Calculated lattice parameter a and Fermi velocity for crystals of the CsCl type

The unnamed code was used to calculate the lattice parameter a and Fermi velocity of 9 crystals of the CsCl type with PBEsol, and the results were entered in the table.

| crystal | a (Å) | mean Fermi velocity (×10⁵ m/s) |
|---|---|---|
| VCu | 2.9200 | 2.123 |
| CoPt | 2.9700 | 2.334 |
| TiGa | 3.1293 | 2.621 |
| TiCu | 3.0401 | 2.829 |
| NiW | 2.9670 | 3.158 |
| ThSi | 3.5871 | 3.752 |
| NbV | 3.1275 | 4.041 |
| AuPd | 3.1618 | 4.707 |
| CaPd | 3.4684 | 6.427 |

The lattice parameter a ranged from 2.9200 Å for VCu to 3.5871 Å for ThSi. Crystals with a larger lattice parameter a tended to have a higher Fermi velocity as well.

Compared with NiW, TiGa had a larger lattice parameter a, 3.1293 Å against 2.9670 Å, but a lower Fermi velocity, 2.621 ×10⁵ m/s against 3.158 ×10⁵ m/s, contrary to the tendency. ThSi and AuPd likewise did not follow the tendency: with 3.5871 Å against 3.1618 Å, ThSi had the larger lattice parameter a, while its Fermi velocity was lower, at 3.752 ×10⁵ m/s against 4.707 ×10⁵ m/s for AuPd.